The table below lists band gap and electron affinity for 19 films that contain arsenic, calculated with SCAN in GPAW. The structures used were those relaxed previously with PBE, a separate method.

| crystal | crystal structure | film | band gap (eV) | electron affinity (eV) |
|---|---|---|---|---|
| AlGa2AsP2(11-20) | P3m1 | 4.0 Å | 2.19 | 3.68 |
| Al3GaAs3P(010) | Cm | 4.0 Å | 2.19 | 3.69 |
| Ga3AlAs4(010) | Cm | 4.1 Å | 2.08 | 3.72 |
| Al6As5P(10-10) | P31m | 12.0 Å | 1.91 | 3.80 |
| Ga4In2SbAsP4(100) | – | 8 Å, Sb at the surface | 1.36 | 3.83 |
| Ga2InAsP2(100) | – | 8 Å, As at the surface | 1.48 | 3.90 |
| Ga2AsP(11-20) | R3m | 8.0 Å | 1.41 | 4.00 |
| AlGa2As3(11-20) | P3m1 | 8.1 Å | 1.34 | 4.01 |
| GaAs(110) | zinc blende | 12.2 Å | 1.12 | 4.02 |
| Al2Ga3AsP4(100) | Imm2 | 7.9 Å | 1.62 | 4.10 |
| Ga3AsP2(010) | Imm2 | 17.8 Å | 1.20 | 4.16 |
| Al2GaAs2P(010) | Imm2 | 18.0 Å | 1.32 | 4.20 |
| Al3As2P(11-20) | P3m1 | 8.0 Å | 1.52 | 4.24 |
| GaIn2SbAs2(010) | Imm2 | 6.5 Å | 0.43 | 4.24 |
| In3SbAs2(110) | – | 13 Å, Sb at the surface | 0.37 | 4.29 |
| AlGa2As2P(11-20) | P3m1 | 10.0 Å | 1.13 | 4.30 |
| InAs(110) | – | 13 Å, As at the surface | 0.66 | 4.39 |
| AlAs(110) | zinc blende | 14.2 Å | 1.15 | 4.44 |
| Al2Ga3As5(100) | Imm2 | 6.1 Å | 0.54 | 4.85 |

Among these crystals the electron affinity is largest for Al2Ga3As5(100) (4.85 eV) and smallest for AlGa2AsP2(11-20) (3.68 eV). As a tendency, the crystals whose electron affinity is larger show a smaller band gap. Al3As2P(11-20) and GaAs(110) do not follow the tendency. The electron affinity is 4.24 eV for Al3As2P(11-20) and 4.02 eV for GaAs(110), so larger for Al3As2P(11-20), while the band gap of Al3As2P(11-20) (1.52 eV) is larger than that of GaAs(110) (1.12 eV). Al2GaAs2P(010) and GaIn2SbAs2(010) have nearly the same electron affinity (4.20 eV and 4.24 eV) but clearly different values of band gap (1.32 eV and 0.43 eV).